## Minimum direct gaps across crystals of four elements, computed values

This report covers 7 crystals of four elements. Their minimum direct gaps were obtained from LDA calculations carried out with FLEUR. Before these calculations, the structures had already been relaxed with PBEsol. We list the mean atomic mass as well, but it is fixed by the formula and not computed in these runs.

```
crystal             mean atomic mass (u)  minimum direct gap (eV)
CaZr2PbO6 (P4/mmm)                  52.6                     2.86
LaTaN2O (Fmmm)                      72.8                     0.75
AlGaInP3 (P3m1)                     50.7                     0.95
BaSrZr2O6 (Amm2)                    50.3                     3.45
InAgW2O8 (P2)                       59.9                     1.30
Li2Ag2TeSe (P4mm)                   72.7                     0.22
Ba2AlSbO6 (Fm-3m)                   51.9                     1.49
```

The minimum direct gap and the mean atomic mass broadly run against each other here. Where the minimum direct gap is larger, the mean atomic mass is mostly lower. An example that breaks the trend is CaZr2PbO6, which has a larger minimum direct gap than AlGaInP3 (2.86 eV and 0.95 eV) but a mean atomic mass that is higher (52.6 u and 50.7 u). Sorted from the largest minimum direct gap to the smallest minimum direct gap, the list starts with BaSrZr2O6 at 3.45 eV and ends with Li2Ag2TeSe at 0.22 eV.